On the maximum shift of a host atom and defect formation energy of point defects in crystals that contain cobalt

For 19 point defects in crystals that contain cobalt, the maximum shift of a host atom and defect formation energy were calculated with r2SCAN in the unnamed plane-wave code, and the results are collected in the following table.

| crystal | crystal structure | defect | max. shift of a host atom (Å) | defect formation energy (eV) |
|---|---|---|---|---|
| ThCoSi3 | I4mm | Th-on-Co antisite, cell of 25 atoms | 0.99 | 7.427 |
| TaCo4Ir | F-43m | Ta vacancy, cell of 23 atoms | 0.09 | 3.912 |
| CeCo2Si2 | I4/mmm | Si vacancy, cell of 24 atoms | 0.10 | 3.542 |
| YIn5Co | P4/mmm | In-on-Y antisite, cell of 28 atoms | 0.09 | 3.387 |
| Al6CoNi3Ru2 | Cmmm | C interstitial, cell of 37 atoms | 0.33 | 2.709 |
| LiSc2Co | Heusler | Sc vacancy, cell of 31 atoms | 0.98 | 2.204 |
| TaCo3 | Cu3Au type | Co vacancy, cell of 31 atoms | 0.07 | 2.200 |
| TiCoSb | half-Heusler | Co vacancy, cell of 23 atoms | 0.05 | 2.133 |
| FeCo2Ni | P3m1 | Co vacancy (next to 9 Co and 3 Fe), cell of 35 atoms | 0.05 | 2.006 |
| Co5Ni4 | I4/mmm | Co vacancy (next to 8 Co and 4 Ni), cell of 26 atoms | 0.03 | 1.729 |
| Co7RuSi8 | R3 | Co vacancy (site 2 of 3), cell of 31 atoms | 0.10 | 1.187 |
| Co2SiGe | P2_1 | Co vacancy (next to 6 Co, 3 Ge and 4 Si), cell of 31 atoms | 0.11 | 0.855 |
| FeCo | P2_1/m | Co-on-Fe antisite, cell of 32 atoms | 0.02 | 0.335 |
| In2Co3S2 | R-3m | H interstitial, cell of 29 atoms | 0.20 | 0.039 |
| CoNiPtSi3 | R3m | Pt-on-Ni antisite, cell of 24 atoms | 0.15 | 0.011 |
| CoRuMo2 | P4/mmm | Ru-on-Mo antisite, cell of 32 atoms | 0.05 | -0.072 |
| CoCuSn2 | P-3m1 | Cu-on-Co antisite, cell of 36 atoms | 0.09 | -0.302 |
| Co3NiSi8 | Cmmm | O interstitial, cell of 25 atoms | 0.42 | -0.672 |
| TaNbCo6 | P-6m2 | O interstitial, cell of 25 atoms | 0.28 | -1.056 |

The largest maximum shift of a host atom in the table is found for the Th-on-Co antisite in ThCoSi3 (0.99 Å), and the smallest maximum shift of a host atom for the Co-on-Fe antisite in FeCo (0.02 Å). Within this set of crystals, the defect formation energy shows no evident dependence on the maximum shift of a host atom.

All defects are taken to be neutral. Their energies are given for atoms exchanged with the pure elements.